The table below collects the calculated distance to the site's neighbours and change in volume per atom of 14 point defects in crystals that contain indium, obtained with r2SCAN+rVV10 in VASP.

| crystal | crystal structure | defect | mean distance to neighbours (Å) | change in volume (%) |
|---|---|---|---|---|
| In4SbAs3 | Amm2 | 16.7% Si | 2.5775 | -0.7 |
| AlGa4InSb6 | P3m1 | Hg-doped, cell of 36 atoms | 2.7642 | 0.7 |
| Zr2InC | P6_3/mmc | Sn-doped, cell of 32 atoms | 3.2576 | -0.2 |
| InAs | I-4m2 | 25% S, −1% biaxial strain in the (001) plane | 2.6472 | 1.2 |
| InN | wurtzite | 25% C | 2.2103 | 2.0 |
| AlGa4In2Sb7 | R3m | 14.3% Se | 2.6323 | -1.3 |
| In2Pt | antifluorite | 6.25% Ga | 2.6707 | -1.4 |
| InSe | P6_3/mmc | 6.25% Re | 2.7886 | -3.6 |
| Al2InPN2 | P3m1 | 25% C | 2.0808 | 1.2 |
| AlInSbP | R3m | 14.3% Be | 2.3783 | -2.1 |
| Ga2In3Sb5 | R3m | 16.7% Cd | 2.8007 | -0.5 |
| Li5In4 | P-3m1 | Pb-doped, cell of 36 atoms | 3.1721 | 0.9 |
| Mg5In2 | C2/m | 25% Ga | 2.9368 | -2.9 |
| In7Pt3 | Im-3m | 7.14% Hg | 2.8464 | 0.2 |

Of the crystals listed, InN with 25% C has the largest change in volume per atom, 2.0 %, and InSe with 6.25% Re the smallest, -3.6 %. Here the distance to the site's neighbours and the change in volume per atom appear to vary independently of each other. Despite almost equal distances to the site's neighbours, 2.7642 Å for Hg-doped AlGa4InSb6 and 2.7886 Å for InSe with 6.25% Re, the two differ clearly in change in volume per atom: 0.7 % against -3.6 %.